The table below lists the change in volume per atom, density of states near the Fermi level and distance to the site's neighbours of 16 cadmium-doped crystals, all calculated with HSE06 in the unnamed code.

\begin{tabular}{lrrrrr}
\hline
crystal & crystal structure & defect & change in volume (\%) & DOS within 0.4 eV of the Fermi level (states/eV per atom) & mean distance to neighbours (Å) \\
\hline
Ti2O3 & R-3c & Cd-doped, cell of 40 atoms & 1.564 & 0.0 & 2.26 \\
NbAl3 & I4/mmm & Cd-doped, cell of 36 atoms & 1.037 & 0.2 & 2.86 \\
Bi & R-3m & Cd-doped, cell of 32 atoms & -0.522 & 0.2 & 3.36 \\
CuAu & P4/mmm & Cd-doped, cell of 32 atoms & 0.601 & 0.2 & 2.79 \\
MnAl12 & Im-3 & Cd-doped, cell of 26 atoms & 1.497 & 0.2 & 2.84 \\
SrPdAs & P6\_3/mmc & Cd-doped, cell of 24 atoms & 1.367 & 0.2 & 2.57 \\
AlPd & P2\_13 & Cd-doped, cell of 32 atoms & 1.528 & 0.3 & 2.72 \\
Sc2AlSi2 & P4/mbm & Cd-doped, cell of 30 atoms & 1.164 & 0.3 & 2.69 \\
AlPt2 & Pnma & Cd-doped, cell of 24 atoms & 1.839 & 0.3 & 2.77 \\
TiAg & P4/nmm & Cd-doped, cell of 32 atoms & 0.475 & 0.3 & 2.96 \\
In2Pt & antifluorite & Cd-doped, cell of 24 atoms & -0.011 & 0.4 & 2.81 \\
Ti2InN & P6\_3/mmc & Cd-doped, cell of 32 atoms & 0.278 & 0.4 & 3.02 \\
TiAl & P4/mmm & Cd-doped, cell of 32 atoms & 0.919 & 0.6 & 2.89 \\
Ti3Au & Pm-3n & Cd-doped, cell of 64 atoms & 0.432 & 0.6 & 2.88 \\
Ti3In & P6\_3/mmc & Cd-doped, cell of 24 atoms & -0.057 & 0.7 & 2.93 \\
InPt7 & Fm-3m & Cd-doped, cell of 64 atoms & -0.093 & 0.9 & 2.81 \\
\hline
\end{tabular}

Crystals with a larger distance to the site's neighbours mostly have a smaller change in volume per atom. A case that runs against it is Cd-doped TiAg, whose distance to the site's neighbours of 2.96 Å exceeds the 2.81 Å of Cd-doped InPt7, while its change in volume per atom of 0.475 % is larger than the value for Cd-doped InPt7, -0.093 %. Cd-doped AlPt2 and Cd-doped In2Pt have nearly the same distance to the site's neighbours (2.77 Å and 2.81 Å), but clearly different changes in volume per atom (1.839 % and -0.011 %).